The following table contains calculated values of the quasiparticle mass enhancement and Sommerfeld coefficient for 11 crystals of three elements. The calculations were performed in w2dynamics with PBEsol+DMFT. Structural relaxation was carried out in advance with r2SCAN, not with the method used for the values reported here. The DMFT results are for the paramagnetic state at 600 K.

| crystal | mass enhancement | Sommerfeld coefficient γ (mJ/(K²·mol of atoms)) |
|---|---|---|
| BaPdSe3 (P6_3/mmc) | 1.011 | 0.5 |
| PdPtSi (half-Heusler) | 1.012 | 1.1 |
| Hf3NbN4 (Pmmm) | 1.060 | 0.8 |
| TiGa5Cu2 (I4/mmm) | 1.079 | 0.5 |
| In3NiCu (P3m1) | 1.081 | 0.6 |
| Ti2TaSi2 (P4/mbm) | 1.088 | 1.2 |
| Ti2CN (Pnnm) | 1.094 | 1.0 |
| TaVC2 (R-3m) | 1.184 | 1.1 |
| ZrTiSi (P4/nmm) | 1.241 | 2.7 |
| V3CN2 (Immm) | 1.398 | 2.2 |
| Ti3NiS6 (R-3) | 1.455 | 1.3 |

At 1.455, the quasiparticle mass enhancement of Ti3NiS6 is the largest in this set. That of BaPdSe3, at 1.011, is the smallest. As a rule, though not without exceptions, the crystals with the larger quasiparticle mass enhancement are also those with the larger Sommerfeld coefficient. This does not hold for In3NiCu and PdPtSi. The quasiparticle mass enhancement is 1.081 for In3NiCu and 1.012 for PdPtSi, whereas the Sommerfeld coefficient is 0.6 mJ/(K²·mol of atoms) for In3NiCu and 1.1 mJ/(K²·mol of atoms) for PdPtSi, so that the Sommerfeld coefficient of In3NiCu is smaller. A further exception concerns Ti3NiS6 and ZrTiSi: Ti3NiS6 has the larger quasiparticle mass enhancement (1.455 against 1.241), yet its Sommerfeld coefficient (1.3 mJ/(K²·mol of atoms)) is smaller than that of ZrTiSi (2.7 mJ/(K²·mol of atoms)).